## Screening results: density of states near the Fermi level, maximum shift of a host atom, outward shift of the neighbours and defect formation energy for tin vacancies in crystals that contain tin

The table below lists the density of states near the Fermi level, maximum shift of a host atom, outward shift of the neighbours and defect formation energy of 10 tin vacancies in crystals that contain tin, all calculated with PBE in VASP 6.6.1.

| crystal | crystal structure | defect | DOS within 0.4 eV of the Fermi level (states/eV per atom) | max. shift of a host atom (Å) | mean outward shift of neighbours (Å) | defect formation energy (eV) |
|---|---|---|---|---|---|---|
| LuNi4Sn | F-43m | Sn vacancy, cell of 23 atoms | 0.9 | 0.4 | −0.026 | 1.377 |
| Ti2SnC | P6_3/mmc | Sn vacancy, cell of 31 atoms | 0.6 | 0.0 | −0.001 | 1.715 |
| Ni3Sn2PCl | R3m | Sn vacancy (7-fold site), cell of 27 atoms | 0.6 | 0.2 | 0.135 | 1.391 |
| InPdSn | P3m1 | Sn vacancy, cell of 26 atoms | 0.5 | 0.8 | −0.391 | 0.429 |
| GeSn | zinc blende | Sn vacancy, cell of 31 atoms | 0.3 | 0.5 | −0.512 | 2.611 |
| KInSn | half-Heusler | Sn vacancy, cell of 23 atoms | 0.3 | 0.6 | −0.004 | −0.160 |
| SiGeSn2 | R3m | Sn vacancy (next to 1 Si and 3 Sn), cell of 27 atoms | 0.3 | 0.7 | −0.545 | 0.417 |
| SiGe2Sn | R3m | Sn vacancy, cell of 27 atoms | 0.3 | 0.7 | −0.476 | 1.774 |
| Si4GeSn2C5 | Pm | Sn vacancy (site 2 of 2), cell of 23 atoms | 0.2 | 0.8 | 0.255 | 3.358 |
| Si3GeSn2 | Imm2 | Sn vacancy (next to 2 Si and 2 Sn), cell of 29 atoms | 0.2 | 0.6 | −0.446 | 0.846 |

The Sn vacancy in Si4GeSn2C5 stands out with the highest defect formation energy in the table (3.358 eV), and the Sn vacancy in KInSn has the lowest defect formation energy (−0.160 eV). The defect formation energy does not follow the outward shift of the neighbours in any obvious way here.

We consider neutral defects only, with energies given for atoms exchanged with the pure elements.